## Volume per atom and formation energy for a set of crystals that contain lead

In VASP, we ran PBE calculations on 13 crystals that contain lead. The table holds the resulting volume per atom and formation energy. Keep in mind that the mean atomic mass is given by the formula. It is not an output of the calculations. With PBE, calculated volumes tend to be slightly larger than measured ones, which makes the densities slightly too low.

| crystal | structure | volume per atom (Å³) | formation energy (eV/atom) | mean atomic mass (u) |
|---|---|---|---|---|
| SmCr6Pb4 | Amm2 | 21.64 | 0.50 | 117.4 |
| CaTi2PbSeO5 | Amm2 | 15.96 | -2.42 | 50.2 |
| CaPbTe2 | P4/mmm | 34.23 | -1.03 | 125.6 |
| Si2Sn3Pb3 | P3m1 | 34.67 | 0.28 | 129.2 |
| SiPbB2O6 | R-3 | 10.72 | -2.24 | 35.3 |
| Sn4Pb2Se5S | Cm | 28.29 | -0.47 | 109.7 |
| Co2Ni2Pb3Sb9 | Cm | 24.83 | -0.07 | 122.0 |
| CuPbOF | P4/nmm | 14.76 | -1.03 | 76.4 |
| TiPbSe3 | Amm2 | 28.12 | -0.69 | 98.4 |
| SrHfRuPbO6 | Pmmm | 13.37 | -2.17 | 67.0 |
| Mg3PbTe2Se2 | R3m | 25.88 | -0.85 | 86.7 |
| Si11Pb | P3m1 | 21.85 | 0.14 | 43.0 |
| Co2PbSb | Amm2 | 18.00 | 0.23 | 111.7 |

Crystals with a higher mean atomic mass tend to have a larger volume per atom as well. One exception is SmCr6Pb4, whose mean atomic mass of 117.4 u is higher than the 98.4 u of TiPbSe3, whilst its volume per atom, 21.64 Å³, is smaller than 28.12 Å³. Among the crystals in the table, 4 contain oxygen. Their mean volume per atom is 13.70 Å³, compared with 26.39 Å³ for all others. Of all crystals in the table, Si2Sn3Pb3 has the largest volume per atom (34.67 Å³), and SiPbB2O6 has the smallest volume per atom (10.72 Å³). Compare Sn4Pb2Se5S and Co2PbSb. Their mean atomic mass is almost equal, at 109.7 u and 111.7 u, while the volume per atom is 28.29 Å³ for Sn4Pb2Se5S and 18.00 Å³ for Co2PbSb.